The values below are calculated, not measured. They give the shear modulus, elastic constant C44 and volume per atom of 6 crystals of the Cu3Au type, from CHGNet 0.3.0 runs in the chgnet package.

```
crystal  shear modulus (GPa)  C44 (GPa)  volume per atom (Å³)
Fe3Si                  33.41      78.51                10.921
NbCo3                  61.34      93.11                12.181
NbRh3                  49.66      68.65                14.930
NbIr3                  42.35      55.40                15.228
GaPt3                  14.35      12.99                15.364
Ag3Au                  17.47      22.74                17.992
```

The table shows a trend. When the volume per atom is larger, the elastic constant C44 is mostly lower. Compare NbCo3 and Fe3Si: volume per atom 12.181 Å³ and 10.921 Å³, elastic constant C44 93.11 GPa and 78.51 GPa. Here the crystal with the larger volume per atom has the higher elastic constant C44, against the trend. The volume per atom increases steadily along NbCo3 12.181 Å³, NbRh3 14.930 Å³, NbIr3 15.228 Å³. Here one element goes down a group of the periodic table.